Change in volume per atom and distance to the site's neighbours of point defects in crystals that contain sulfur

This table gives calculated values of the change in volume per atom and distance to the site's neighbours for 11 point defects in crystals that contain sulfur. The calculations used PET-OMat-S as implemented in UPET 0.3.1.

| crystal | crystal structure | defect | change in volume (%) | mean distance to neighbours (Å) |
|---|---|---|---|---|
| ReMoTe2S2 | Imm2 | Bi-doped, cell of 24 atoms | 8.665 | 2.8565 |
| V5S4 | I4/m | Te-doped, cell of 27 atoms | 2.809 | 2.6672 |
| Na2Sr2CS | P-6 | Br-doped, cell of 36 atoms | 2.431 | 3.2425 |
| Zn5Cd2Te6S | R3m | 20% Ga | 2.113 | 2.6567 |
| PtS | P4_2/mmc | Sn-doped, cell of 32 atoms | 2.083 | 2.5298 |
| ZnCd3Se2S2 | Pmm2 | 25% As | 1.863 | 2.6097 |
| Cd3Se2S | P3m1 | 8.33% Sb | 1.240 | 2.7605 |
| ZnAg2SiS4 | Pc | As-doped, cell of 32 atoms | 0.968 | 2.4588 |
| NaS | P-62m | 8.33% Cl | 0.832 | 2.8441 |
| Zn5SeS4 | R3m | Ga-doped, cell of 40 atoms | 0.023 | 2.4112 |
| ZnS | zinc blende | 6.25% Cu | −0.531 | 2.3134 |

The distance to the site's neighbours generally follows the change in volume per atom. A larger change in volume per atom usually comes with a larger distance to the site's neighbours, though not in every case. One counterexample is Sn-doped PtS, whose change in volume per atom of 2.083 % is larger than that of NaS with 8.33% Cl (0.832 %), although its distance to the site's neighbours, 2.5298 Å, is smaller than the 2.8441 Å of NaS with 8.33% Cl.